The table below gives the substitution energy and distance to the site's neighbours of 12 point defects in crystals that contain tantalum, all calculated with PET-OMat-S in UPET 0.3.1.

| crystal | crystal structure | defect | substitution energy (eV) | mean distance to neighbours (Å) |
|---|---|---|---|---|
| TaNb3N4 | P-6m2 | C-doped, cell of 32 atoms | 1.378 | 2.2410 |
| HfTaC2 | P4/mmm | P-doped, cell of 32 atoms | 1.309 | 2.4452 |
| TaCo3 | Cu3Au type | W-doped, cell of 32 atoms | 0.670 | 2.5383 |
| Ta2Nb2C3 | R3m | Mo-doped, cell of 28 atoms | 0.650 | 2.1105 |
| TaNbCo4 | F-43m | W-doped, cell of 24 atoms | 0.523 | 2.7897 |
| Ti3TaSi8 | C222 | Hf-doped, cell of 24 atoms | 0.434 | 2.7516 |
| Y2TaNbO8 | C2 | La-doped, cell of 24 atoms | 0.293 | 2.4753 |
| TaCo6Mo | P4/mmm | Re-doped, cell of 32 atoms | 0.267 | 2.5134 |
| TaCo4Mo | F-43m | Ru-doped, cell of 24 atoms | 0.258 | 2.4108 |
| Ta4CN | P-3m1 | Nb-doped, cell of 24 atoms | 0.190 | 2.2079 |
| TaNi5 | F-43m | Cu-doped, cell of 24 atoms | 0.061 | 2.7671 |
| Sr6TaO8 | Fm-3m | Ca-doped, cell of 30 atoms | -0.202 | 2.4940 |

Of all the crystals here, W-doped TaNbCo4 has the largest distance to the site's neighbours (2.7897 Å) and Mo-doped Ta2Nb2C3 the smallest (2.1105 Å). As far as this table goes, knowing the distance to the site's neighbours of a crystal tells you little about its substitution energy. These are neutral defects, and the energies are for atoms swapped with the pure elements.